Band gaps computed for crystals of four elements

Values of band gaps for 10 crystals of four elements follow. They were calculated with HSE06 in VASP. The structures used here were relaxed with r2SCAN+D3(BJ) in advance. The formula alone gives the mean atomic mass. It is not a calculated result.

```
crystal	structure	mean atomic mass (u)	band gap (eV)
ScH4NF4	I4/mcm	13.9	8.22
CuBiCl2O	Cmcm	71.9	1.58
ZrSn3Se2S6	C2/m	66.5	1.23
GaSb3Te2S4	Cm	81.8	1.12
VReMo2S8	Imm2	57.1	1.10
WMoTe2Se2	P-6m2	115.5	1.08
HfPtSe2S2	P3m1	99.3	1.02
Hf2Sn2Se3S5	Pm	82.6	0.45
HfWTe2Se2	P-6m2	129.2	0.00
Re4Te3SeS4	Pm	111.2	0.00
```

- Where the band gap is larger, the mean atomic mass is mostly lower.
- The trend does not hold for CuBiCl2O and VReMo2S8. CuBiCl2O has the larger band gap, 1.58 eV against 1.10 eV, but its mean atomic mass is higher, 71.9 u against 57.1 u.
- Another exception: WMoTe2Se2 exceeds Hf2Sn2Se3S5 in band gap (1.08 eV against 0.45 eV), while its mean atomic mass of 115.5 u is higher than the 82.6 u of Hf2Sn2Se3S5.
- For VReMo2S8 the band gap is 1.10 eV and the mean atomic mass 57.1 u, for WMoTe2Se2 they are 1.08 eV and 115.5 u. Similar band gap, clearly different mean atomic mass.